Here we give the substitution energy and density of states near the Fermi level for 8 point defects in crystals that contain niobium. These are calculated values, obtained with r2SCAN in VASP.

| crystal | crystal structure | defect | substitution energy (eV) | DOS within 0.4 eV of the Fermi level (states/eV per atom) |
|---|---|---|---|---|
| Ta2NbN3 | P-6 | Pb-doped, cell of 36 atoms | 8.1 | 0.172 |
| NbN | WC type | Fe-doped, cell of 36 atoms | 2.8 | 0.142 |
| Nb3Te | Pm-3n | I-doped, cell of 32 atoms | 2.2 | 0.517 |
| Nb2Si3C5 | P3m1 | B-doped, cell of 40 atoms | 1.0 | 0.318 |
| TiNb2Mo3 | P4/mmm | Cr-doped, cell of 24 atoms | 0.9 | 0.975 |
| Nb3Pt | Pm-3n | W-doped, cell of 32 atoms | 0.7 | 1.039 |
| Nb3Pb | Pm-3n | Al-doped, cell of 32 atoms | -1.0 | 1.087 |
| Nb | bcc | Ru-doped, cell of 32 atoms | -1.1 | 1.284 |

On the whole, the higher the substitution energy, the lower the density of states near the Fermi level. Compare Pb-doped Ta2NbN3 and Fe-doped NbN. The substitution energy of Pb-doped Ta2NbN3 (8.1 eV) is higher than that of Fe-doped NbN (2.8 eV), but the density of states near the Fermi level of Pb-doped Ta2NbN3 (0.172 states/eV per atom) is higher than that of Fe-doped NbN (0.142 states/eV per atom). The highest density of states near the Fermi level in the table, 1.284 states/eV per atom, is found for Ru-doped Nb. At the other end, Fe-doped NbN has the lowest density of states near the Fermi level, 0.142 states/eV per atom. Each defect is neutral, and its energy is for atoms exchanged with the pure elements.